**Films with (001) faces compared by density of states near the Fermi level and work function**

Here we compare 12 films with (001) faces. For each one the table gives the density of states near the Fermi level and work function. The values come from rSCAN calculations in GPAW 26.7.0. PBEsol provides the relaxed structures. The calculations here start from them.

\begin{tabular}{lrrrr}
\hline
crystal & crystal structure & film & DOS within 0.2 eV of the Fermi level (states/eV per atom) & work function (eV) \\
\hline
Au(001) & fcc & 8.2 Å & 0.260 & 5.128 \\
IrGe(001) & – & 9 Å, Ge at the surface & 0.414 & 4.694 \\
Ga2Cu(001) & P4/mmm & 5.8 Å & 0.474 & 4.603 \\
TiSi2(001) & Cmcm & 7.1 Å & 0.424 & 4.564 \\
MoGe2(001) & I4/mmm & 16.4 Å & 0.372 & 4.554 \\
ScP(001) & rock salt & 10.5 Å & 0.084 & 4.483 \\
TiRu2WGe2(001) & – & 12 Å, W at the surface & 0.745 & 4.226 \\
TiRuGe(001) & – & 12 Å, Ti at the surface & 0.418 & 3.992 \\
CaBi2(001) & Cmcm & 11.3 Å & 0.565 & 3.933 \\
ScSe(001) & rock salt & 13.5 Å & 0.559 & 3.124 \\
Y(001) & – & 8 Å, Y at the surface & 2.295 & 3.000 \\
BaSi(001) & Cmcm & 10.2 Å & 0.643 & 2.546 \\
\hline
\end{tabular}

As a rule, a higher density of states near the Fermi level comes with a smaller work function. The rule is a tendency, not a law. An exception is IrGe(001) against ScP(001). Its density of states near the Fermi level is higher (0.414 states/eV per atom against 0.084 states/eV per atom), yet its work function is larger (4.694 eV against 4.483 eV). TiRu2WGe2(001) and ScSe(001) give one more counterexample. Here TiRu2WGe2(001) has the higher density of states near the Fermi level: 0.745 states/eV per atom versus 0.559 states/eV per atom. But the work function of TiRu2WGe2(001) is 4.226 eV, and that value is larger than the 3.124 eV of ScSe(001).